**The outward shift of the neighbours, maximum shift of a host atom and density of states near the Fermi level of nickel vacancies**

Here I collect 8 nickel vacancies and give their outward shift of the neighbours, maximum shift of a host atom and density of states near the Fermi level, each calculated with PBE using VASP 6.6.1.

```
crystal   crystal structure                                       defect  mean outward shift of neighbours (Å)  max. shift of a host atom (Å)  DOS within 0.4 eV of the Fermi level (states/eV per atom)
ZnNi                 P4/mmm                 Ni vacancy, cell of 31 atoms                                 -0.02                           0.06                                                       0.41
TiNiSi2              P4/mmm                 Ni vacancy, cell of 31 atoms                                  0.00                           0.31                                                       0.49
Ni3Sn              P6_3/mmc                 Ni vacancy, cell of 23 atoms                                 -0.01                           0.08                                                       0.83
Co2NiSi6              P-3m1                 Ni vacancy, cell of 35 atoms                                 -0.08                           0.10                                                       0.28
MnNi3            Cu3Au type                 Ni vacancy, cell of 31 atoms                                 -0.02                           0.07                                                       1.08
NiRuSi4              P4/mmm                 Ni vacancy, cell of 23 atoms                                 -0.07                           0.07                                                       0.40
NiSi2              fluorite                 Ni vacancy, cell of 23 atoms                                 -0.08                           0.16                                                       0.30
Zn2AlNi3             P4/mmm  Ni vacancy (14-fold site), cell of 23 atoms                                 -0.03                           0.06                                                       0.46
```

If I take the 4 crystals that contain silicon, their maximum shifts of a host atom average 0.16 Å. For the rest of the table the average is 0.07 Å. In this table I see no clear relation between the maximum shift of a host atom and the density of states near the Fermi level.